### Point defects in crystals that contain bromine: maximum gap near the Fermi level and maximum shift of a host atom

For 6 point defects in crystals that contain bromine, the maximum gap near the Fermi level and maximum shift of a host atom were calculated with LDA using VASP, and the results are collected in the table below.

| crystal | crystal structure | defect | max. gap near the Fermi level (eV) | max. shift of a host atom (Å) |
|---|---|---|---|---|
| Sr4SiIBr3 | P-43m | Br-on-Si antisite, cell of 36 atoms | 0.3 | 0.5 |
| MgSn2Br6 | P-31m | Br vacancy, cell of 26 atoms | 1.0 | 0.5 |
| CsPb2Br5 | I4/mcm | Cs vacancy, cell of 31 atoms | 2.9 | 0.1 |
| RbKIBr | R3m | Br-on-I antisite, cell of 28 atoms | 3.7 | 0.1 |
| RbBr | P4/mmm | Rb interstitial, +1% biaxial strain in the (001) plane, cell of 33 atoms | 3.9 | 1.1 |
| Li6BrCl5 | P2/m | Li vacancy (site 4 of 4), cell of 23 atoms | 6.1 | 0.2 |

Of the crystals in the table, the Li vacancy in Li6BrCl5 has the largest maximum gap near the Fermi level (6.1 eV) and the Br-on-Si antisite in Sr4SiIBr3 the smallest (0.3 eV). The maximum gap near the Fermi level does not appear to follow the maximum shift of a host atom in any consistent way across this set of crystals.